# Table of Poisson's ratio, effective electron mass and longitudinal speed of sound for crystals that contain titanium

Below are the Poisson's ratio, effective electron mass and longitudinal speed of sound of 8 crystals that contain titanium. Every value was computed with PBEsol using GPAW 26.7.0.

```
crystal,structure,Poisson's ratio,electron mass (mₑ),longitudinal speed of sound (km/s)
TiCd2SnO6,R3,0.362,0.3,5.7
Ba2TiPbO6,Fm-3m,0.255,0.4,6.0
BaSrTi2O6,Fm-3m,0.236,0.6,7.8
TiO2,I4_1/amd,0.363,0.6,8.3
TiSnS4,I-4,0.235,0.6,3.0
TiAg4S4,I-42m,0.405,0.9,3.7
HfTiSe2S2,C2,0.256,1.3,2.3
CsTiTlCl6,P3m1,0.275,2.2,2.2
```

The effective electron mass ranges from 0.3 mₑ for TiCd2SnO6 up to 2.2 mₑ for CsTiTlCl6. There is a general tendency here: where the longitudinal speed of sound is higher, the effective electron mass is usually smaller.

Comparing TiO2 and TiCd2SnO6 shows an exception. The longitudinal speed of sound is higher for TiO2 (8.3 km/s) than for TiCd2SnO6 (5.7 km/s). The effective electron mass, however, is larger for TiO2 (0.6 mₑ) than for TiCd2SnO6 (0.3 mₑ). The mean effective electron mass is 0.5 mₑ for the 4 crystals that contain oxygen and 1.2 mₑ for all the others.